A table of lattice parameter a and density of states near the Fermi level for crystals with the Heusler structure

For 11 crystals with the Heusler structure we list here the lattice parameter a and density of states near the Fermi level, which were obtained from calculations with TPSS, carried out in VASP. The mean atomic mass in the table is not a result of the calculations but follows directly from the chemical formula.

```
crystal	a (Å)	DOS within 0.2 eV of the Fermi level (states/eV per atom)	mean atomic mass (u)
MnAlNi2	5.74	0.66	49.8
MnRh2Sn	6.24	0.43	94.9
MnAlCu2	5.87	0.33	52.3
NiCu2Sn	6.00	0.42	76.1
MnGaPd2	6.14	0.48	84.4
ZrInCu2	6.38	0.33	83.3
NiAu2Sn	6.46	0.59	142.8
MnGaCo2	5.66	0.53	60.6
AlGaCo2	5.68	0.56	53.6
MnNi2Sn	5.99	0.62	72.8
HfVFe2	5.98	0.86	85.3
```

The lattice parameter a broadly follows the mean atomic mass, so that crystals whose mean atomic mass is higher tend to have a lattice parameter a that is larger too. Compare MnGaCo2 and MnAlNi2. Although the mean atomic mass of MnGaCo2 is higher (60.6 u against 49.8 u), its lattice parameter a (5.66 Å) is smaller than the 5.74 Å of MnAlNi2.

The comparison of HfVFe2 with NiCu2Sn also runs against the trend. With a mean atomic mass of 85.3 u, HfVFe2 exceeds the 76.1 u of NiCu2Sn and thus has the higher mean atomic mass, but its lattice parameter a (5.98 Å) is smaller than the value of 6.00 Å obtained for NiCu2Sn. Grouping the crystals shows a mean lattice parameter a of 5.76 Å for the 3 that contain aluminium, set against 6.11 Å for all the others. The lattice parameters a range from 5.66 Å for MnGaCo2 up to 6.46 Å for NiAu2Sn.